Table of Poisson's ratio, shear modulus, mean nearest-neighbour distance and transverse speed of sound for crystals that contain indium

Below are the Poisson's ratio, shear modulus, mean nearest-neighbour distance and transverse speed of sound of 12 crystals that contain indium. All values come from PET-OMat-S calculations run in UPET 0.3.1.

| crystal | Poisson's ratio | shear modulus (GPa) | mean nearest-neighbour distance (Å) | transverse speed of sound (km/s) |
|---|---|---|---|---|
| InSb (wurtzite) | 0.29 | 19.2 | 2.8717 | 1.89 |
| AlIn2Sb3 (P3m1) | 0.29 | 19.1 | 2.7803 | 1.95 |
| AlGaInSb3 (P3m1) | 0.28 | 22.1 | 2.7367 | 2.12 |
| In8SbAs2P5 (R3m) | 0.29 | 25.3 | 2.6092 | 2.27 |
| GaInAs2 (P-4m2) | 0.26 | 29.2 | 2.5569 | 2.36 |
| In2AsP (R3m) | 0.27 | 28.5 | 2.6071 | 2.39 |
| Al2InSbAs2 (Imm2) | 0.28 | 28.3 | 2.5692 | 2.53 |
| Al2In3P5 (I-4m2) | 0.27 | 37.1 | 2.4829 | 3.12 |
| Sc2AlIn3N6 (P31m) | 0.32 | 57.2 | 2.0384 | 3.32 |
| ScIn7N8 (C2/m) | 0.25 | 90.5 | 2.3319 | 3.42 |
| YInN2 (C2/m) | 0.25 | 89.3 | 2.3711 | 3.60 |
| YScIn2N4 (I-4m2) | 0.26 | 92.5 | 2.2860 | 3.74 |

Of all entries, YScIn2N4 has the highest shear modulus (92.5 GPa) and AlIn2Sb3 the lowest (19.1 GPa). A higher shear modulus is, as a rule, accompanied by a higher transverse speed of sound. GaInAs2 and Al2InSbAs2 go against this tendency. The shear modulus of GaInAs2 is higher (29.2 GPa against 28.3 GPa), yet its transverse speed of sound is lower: 2.36 km/s against 2.53 km/s. Averaged over the 4 crystals that contain nitrogen, the shear modulus is 82.4 GPa. For the rest it is 26.1 GPa.